For 11 crystals that contain sulfur, we calculated the formation energy, density and volume per atom with PBEsol, using Quantum ESPRESSO 7.5. The results are collected in the table that follows. The mean atomic mass in the table is not a result of the calculations. It follows directly from the chemical formula.

| crystal | structure | formation energy (eV/atom) | density (g/cm³) | mean atomic mass (u) | volume per atom (Å³) |
|---|---|---|---|---|---|
| Fe3S4 | Fd-3m | -0.5010 | 4.95 | 42 | 14.2 |
| CaMgS2 | Fd-3m | -1.8400 | 2.70 | 32 | 19.8 |
| Zn4TeS3 | P3m1 | -0.6553 | 4.75 | 61 | 21.2 |
| Ge2BiSb3S8 | C222 | -0.2210 | 5.06 | 70 | 22.9 |
| Li2S | Pn-3m | -0.9963 | 1.09 | 15 | 23.4 |
| InBSCl4 | F-43m | -0.2883 | 3.02 | 43 | 23.6 |
| Cd2PbS3 | Cmmm | -0.2881 | 6.00 | 88 | 24.4 |
| MgHg4S5 | I-4m2 | -0.4390 | 6.60 | 99 | 24.8 |
| CdHg2S3 | P3m1 | -0.3274 | 6.68 | 102 | 25.3 |
| Pb2SeS | Pmm2 | -0.5408 | 8.04 | 131 | 27.1 |
| Rb4WS4 | P-43m | -0.7767 | 3.78 | 73 | 31.9 |

No crystal here exceeds Rb4WS4 in volume per atom, which reaches 31.9 Å³, and none falls below Fe3S4, at 14.2 Å³. As a rule of thumb, the mean atomic mass follows the volume per atom here. A crystal whose volume per atom is larger mostly has a mean atomic mass that is higher. One exception is Li2S. Its volume per atom of 23.4 Å³ is larger than the 14.2 Å³ of Fe3S4, but its mean atomic mass, at 15 u, is lower than that of Fe3S4, at 42 u.